# Calculated elastic constant C13, elastic constant C33, shear modulus and volume per atom for crystals of space group R3m

Calculated elastic constant C13, elastic constant C33, shear modulus and volume per atom for 9 crystals of space group R3m (EAM, LAMMPS).

```
crystal,C13 (GPa),C33 (GPa),shear modulus (GPa),volume per atom (Å³)
Co2Ni2Pt,119.90,297.86,61,11.8
Fe4CoNiPd2,102.73,309.64,52,12.3
CoNi2Pt2,139.96,293.11,58,12.4
Fe2CoNi2Pt3,117.76,275.58,53,12.5
FeNiPdPt,117.33,271.68,56,13.1
CoNi3Pd4,112.03,272.27,54,13.2
Co3Ni4Pd8Pt,129.26,288.66,57,13.4
Al2Cu4Pt,63.70,173.78,31,13.4
Al2CuAg,78.45,165.59,35,15.7
```

Of all entries, Al2CuAg shows the largest volume per atom (15.7 Å³) and Co2Ni2Pt the smallest (11.8 Å³). Most crystals with a larger volume per atom have a lower elastic constant C33, but the trend is not strict. Co3Ni4Pd8Pt goes against this: its volume per atom is larger than that of FeNiPdPt (13.4 Å³ against 13.1 Å³), yet its elastic constant C33 of 288.66 GPa is higher than the 271.68 GPa of FeNiPdPt. Split by whether they contain cobalt: 6 crystals do, with a mean volume per atom of 12.6 Å³, and the rest average 14.1 Å³.